Table of maximum zone-centre phonon frequency without LO shift, formation energy, mean nearest-neighbour distance and minimum optical phonon frequency for crystals of space group Cm that contain carbon

Using UPET with PET-OMat-S, I obtained the maximum zone-centre phonon frequency without LO shift, formation energy, mean nearest-neighbour distance and minimum optical phonon frequency of 10 crystals of space group Cm that contain carbon, listed in the table below.

```
crystal	max. phonon at Γ, no LO shift (cm⁻¹)	formation energy (eV/atom)	mean nearest-neighbour distance (Å)	min. optical phonon at Γ (cm⁻¹)
Si3Pb5C2	1537.5	0.472	2.362	10.33
Si7C5	1478.2	0.463	1.780	88.68
TaSi2C3	1433.4	0.537	1.805	-41.85
SiSn2C3	1410.4	0.475	1.894	-45.28
SiSnC8	1118.8	0.735	1.651	158.80
Si2SnC5	978.6	0.620	1.740	178.00
VSi5SnC5	888.3	0.203	1.955	122.76
HfVSi8C10	836.8	-0.115	1.907	118.39
Si2GeSnC2	754.0	0.313	2.031	111.33
Ta2WMo3C6	678.7	-0.123	2.145	39.12
```

SiSnC8 has the highest formation energy in the table, at 0.735 eV/atom, while the lowest formation energy, -0.123 eV/atom, belongs to Ta2WMo3C6. As a rule, though with some exceptions, I find a lower formation energy for crystals whose mean nearest-neighbour distance is larger. This does not hold for Si3Pb5C2 and HfVSi8C10. Although the mean nearest-neighbour distance of Si3Pb5C2 is larger (2.362 Å compared with 1.907 Å), its formation energy of 0.472 eV/atom is higher than the -0.115 eV/atom of HfVSi8C10. Likewise, SiSn2C3 does not follow the trend when compared with Si7C5. With a mean nearest-neighbour distance of 1.894 Å, SiSn2C3 exceeds the 1.780 Å of Si7C5, while its formation energy (0.475 eV/atom) is higher than the 0.463 eV/atom found for Si7C5. A similar mean nearest-neighbour distance does not imply a similar formation energy, as SiSn2C3 and HfVSi8C10 show: their mean nearest-neighbour distances are 1.894 Å and 1.907 Å, their formation energies 0.475 eV/atom and -0.115 eV/atom. The phonon frequencies in this table include negative values, and these represent imaginary frequencies. I read each of them as a sign that the structure is not stable in this form.